### Table of crystals that contain nickel with their Young's modulus and elastic constant C12

This covers 13 crystals that contain nickel. The Young's modulus and elastic constant C12 in the table were all obtained from MACE-MPA-0 calculations in MACE 0.3.16.

| crystal | Young's modulus (GPa) | C12 (GPa) |
|---|---|---|
| ThNi2 (P6/mmm) | 32 | 122 |
| Mg3Ni3As4 (P-43m) | 59 | 71 |
| Al4NiCu2Pt (P4/mmm) | 92 | 146 |
| NiSnSe (P2_13) | 99 | 63 |
| Fe2CoNi (I-4m2) | 113 | 186 |
| Ni3Ag2 (R-3m) | 122 | 113 |
| NiAg (R-3m) | 128 | 98 |
| FeNiC2O6 (R-3) | 129 | 98 |
| Fe6NiCu (P4/mmm) | 134 | 65 |
| Fe5Co2Ni3 (P4/mmm) | 155 | 57 |
| MnNi6Pd5 (P4/mmm) | 177 | 85 |
| ZrNi4Cu (F-43m) | 214 | 137 |
| ZrCoNiSi2 (I-4m2) | 240 | 86 |

Comparing the elastic constant C12 with the Young's modulus across the table, there is no clear pattern. The elastic constant C12 ranges from 57 GPa for Fe5Co2Ni3 up to 186 GPa for Fe2CoNi.